Below are 17 crystals that contain antimony with their density and formation energy. The values were calculated with PBEsol, using VASP 6.6.1. The mean atomic mass is not an output of the calculations but is fixed by the formula.

```
crystal     structure  density (g/cm³)  formation energy (eV/atom)  mean atomic mass (u)
CrSb2            Pnnm            7.656                      0.1046                 98.51
In4BSb4As        R-3m            7.143                      0.2261                103.21
Cd3SbAs         Pm-3m            6.551                      0.4046                106.78
Ti3Sb           Pm-3n            6.438                     −0.4396                 66.34
Cu3SbTe4        I-42m            6.275                     −0.0184                102.85
AgSbS2           R-3m            6.011                     −0.1896                 73.44
YSbSe3             Cc            5.869                     −0.9746                 89.52
CaGaAgSb2        P3m1            5.862                     −0.3401                 92.24
Y4Sb2AsP         P2/m            5.720                     −1.3896                 88.13
Ga8Bi2SbP5        R3m            5.473                     −0.1493                 78.27
In4SbAs2P        P3m1            5.446                     −0.1301                 95.23
LiSbO3            R-3            5.154                     −1.7810                 35.34
AlBSbAs            Pm            4.714                      0.1992                 58.62
Al5Sb3As2         R3m            4.042                     −0.2039                 65.00
NbSbS4            I-4            3.425                     −0.3818                 57.15
Mg6SbAs2P        Fmm2            3.063                     −0.4960                 44.84
Na3SbS3           R3c            3.034                     −0.8751                 40.99
```

There is a tendency for the mean atomic mass to be higher in crystals whose density is higher. Compare Ti3Sb with In4SbAs2P: density 6.438 g/cm³ against 5.446 g/cm³, mean atomic mass 66.34 u against 95.23 u. The density of Ti3Sb is higher, and still its mean atomic mass is lower.

The volume per atom is 29.0 Å³ for In4SbAs2P and 17.1 Å³ for Ti3Sb. That difference explains why In4SbAs2P is the less dense crystal despite its heavier atoms, since density is mean atomic mass divided by volume per atom. LiSbO3 is another exception. Its density is higher than that of NbSbS4 (5.154 g/cm³ against 3.425 g/cm³), yet its mean atomic mass is lower (35.34 u against 57.15 u). NbSbS4 is less dense than LiSbO3 because its volume per atom is larger, 27.7 Å³ against 11.4 Å³. This holds although its atoms are heavier, as density is mean atomic mass over volume per atom. CrSb2 has the highest density in the table (7.656 g/cm³). The lowest density belongs to Na3SbS3 (3.034 g/cm³). Cd3SbAs and Ti3Sb have nearly the same density (6.551 g/cm³ and 6.438 g/cm³) but clearly different mean atomic masses (106.78 u and 66.34 u). The 3 crystals that contain sulfur have a mean density of 4.157 g/cm³. For the others the mean is 5.672 g/cm³.